# Volume per atom and density of crystals of space group P2_1/m

The volume per atom and density of 9 crystals of space group P2_1/m were calculated with PET-OMAD-S. The program was UPET. The results are in the table. The mean atomic mass is not a calculated result. It follows from the formula.

```
crystal   mean atomic mass (u)  volume per atom (Å³)  density (g/cm³)
GeSn2As4                  87.1                 29.06              5.0
ZrHfSe4                   97.6                 26.00              6.2
PdPtTe2                  139.2                 22.18             10.4
HfTiGe2                   92.9                 16.80              9.2
RbHO                      34.2                 16.49              3.4
Si3C                      24.1                 15.12              2.6
LuTa3O9                   66.3                 12.38              8.9
Si2SnN4                   33.0                 12.35              4.4
Si2GeN4                   26.4                 11.09              4.0
```

GeSn2As4 has the largest volume per atom in the table, 29.06 Å³. The smallest volume per atom belongs to Si2GeN4, with 11.09 Å³. There is a trend. A higher mean atomic mass tends to go with a larger volume per atom. The trend fails for PdPtTe2 and GeSn2As4. Their mean atomic mass values are 139.2 u and 87.1 u. Their volume per atom values are 22.18 Å³ and 29.06 Å³. The volume per atom of PdPtTe2 is smaller, although its mean atomic mass is higher. Now group the crystals. Those that contain silicon number 3. Their volume per atom averages 12.85 Å³, against 20.48 Å³ for the others.